Table of crystals that contain nitrogen with their volume per atom and formation energy

The table below lists the volume per atom and formation energy of 10 crystals that contain nitrogen, all calculated with LDA in Quantum ESPRESSO.

```
crystal            volume per atom (Å³)  formation energy (eV/atom)
Hf5NbN6 (P-3m1)                   10.88                     -2.1340
Hf4NbN5 (I4/mmm)                  10.98                     -2.0446
Y2ScGaN4 (R3m)                    11.97                     -1.6278
Hf5GeN8 (Pm)                      14.83                     -1.5469
Ti3MoN2 (Imm2)                    11.91                     -1.3832
Si5GeN8 (I-4)                      9.64                     -1.2602
Zr2Mo3N5 (R-3m)                   10.38                     -1.1836
KNa2BN2 (I4/mmm)                  14.35                     -0.6930
Mn2CrAlN (P4/mmm)                 10.25                     -0.5286
Ga3AsPN (P3m1)                    17.37                     -0.2290
```

Ga3AsPN has the highest formation energy in the table (-0.2290 eV/atom), and Hf5NbN6 has the lowest formation energy (-2.1340 eV/atom). There's no clear trend linking the volume per atom to the formation energy among these crystals. Whether each of these crystals can actually be made isn't something these calculations reveal, and some of them exist only on paper.